## Crystals that contain arsenic: volume per atom and transverse speed of sound

9 crystals that contain arsenic. Columns: volume per atom and transverse speed of sound. Values calculated with PET-OMat-S, run in UPET 0.3.1.

| crystal | structure | volume per atom (Å³) | transverse speed of sound (km/s) |
|---|---|---|---|
| InBAsP | Ima2 | 19.396 | 2.93 |
| Hf3As4 | I-43d | 19.296 | 2.21 |
| In6Sb3As2P | P3m1 | 32.479 | 1.95 |
| Zn3Ga3Sb2AsS3 | Cm | 24.239 | 2.58 |
| Sc3AlGa4As8 | Pm | 25.794 | 1.95 |
| Al3GaIn2Sb5As | Cm | 30.992 | 2.30 |
| Al7As2P3N2 | Imm2 | 17.930 | 4.12 |
| Zn2GeSnAs4 | Aem2 | 25.053 | 2.40 |
| CrMoAs4 | P2/m | 18.347 | 2.99 |

In most rows a larger volume per atom goes with a lower transverse speed of sound. Zn3Ga3Sb2AsS3 and Hf3As4 go against the trend. Volume per atom: 24.239 Å³ and 19.296 Å³. Transverse speed of sound: 2.58 km/s and 2.21 km/s, so the transverse speed of sound of Zn3Ga3Sb2AsS3 is higher. The 3 crystals that contain phosphorus average 3.00 km/s in transverse speed of sound. The others average 2.40 km/s.